Calculated formation energy and volume per atom of crystals of space group P3m1

Calculations with PET-OMat-S, carried out in UPET, provide the formation energy and volume per atom of the 13 crystals of space group P3m1 listed in the table below. The mean atomic mass requires no calculation. It is obtained from the formula of each crystal.

```json
[
  {"crystal": "CrMo7N8", "mean atomic mass (u)": 52.23, "formation energy (eV/atom)": -0.4907, "volume per atom (Å³)": 9.909},
  {"crystal": "Al3Ga5N8", "mean atomic mass (u)": 33.85, "formation energy (eV/atom)": -0.8671, "volume per atom (Å³)": 11.327},
  {"crystal": "Sc2GaBN4", "mean atomic mass (u)": 28.31, "formation energy (eV/atom)": -0.8570, "volume per atom (Å³)": 11.954},
  {"crystal": "Ti5TaC4", "mean atomic mass (u)": 46.83, "formation energy (eV/atom)": -0.6894, "volume per atom (Å³)": 12.544},
  {"crystal": "HgSiN2", "mean atomic mass (u)": 64.17, "formation energy (eV/atom)": 0.2139, "volume per atom (Å³)": 12.752},
  {"crystal": "Ta3Al2Mo3C4", "mean atomic mass (u)": 77.73, "formation energy (eV/atom)": -0.4160, "volume per atom (Å³)": 12.934},
  {"crystal": "TaNbN2", "mean atomic mass (u)": 75.47, "formation energy (eV/atom)": -0.7505, "volume per atom (Å³)": 13.392},
  {"crystal": "Co2NiMo2Si4", "mean atomic mass (u)": 53.42, "formation energy (eV/atom)": -0.1644, "volume per atom (Å³)": 13.869},
  {"crystal": "CoCuSbAs", "mean atomic mass (u)": 79.79, "formation energy (eV/atom)": -0.0725, "volume per atom (Å³)": 16.671},
  {"crystal": "Zn3CdS4", "mean atomic mass (u)": 54.60, "formation energy (eV/atom)": -0.7530, "volume per atom (Å³)": 21.610},
  {"crystal": "Sn3C", "mean atomic mass (u)": 92.04, "formation energy (eV/atom)": 0.5272, "volume per atom (Å³)": 24.135},
  {"crystal": "MnZnSe2", "mean atomic mass (u)": 69.56, "formation energy (eV/atom)": -0.5492, "volume per atom (Å³)": 24.772},
  {"crystal": "SiGe7Pb4", "mean atomic mass (u)": 113.77, "formation energy (eV/atom)": 0.2383, "volume per atom (Å³)": 29.795}
]
```

The largest volume per atom in the table belongs to SiGe7Pb4, at 29.795 Å³, while the smallest is that of CrMo7N8, at 9.909 Å³. In most cases, a higher mean atomic mass is accompanied by a larger volume per atom. Compared with Zn3CdS4, Ta3Al2Mo3C4 has the higher mean atomic mass (77.73 u against 54.60 u) and nevertheless the smaller volume per atom (12.934 Å³ against 21.610 Å³), contrary to the tendency. Among the 5 crystals that contain nitrogen, the volume per atom averages 11.867 Å³, whereas the remaining crystals average 19.541 Å³.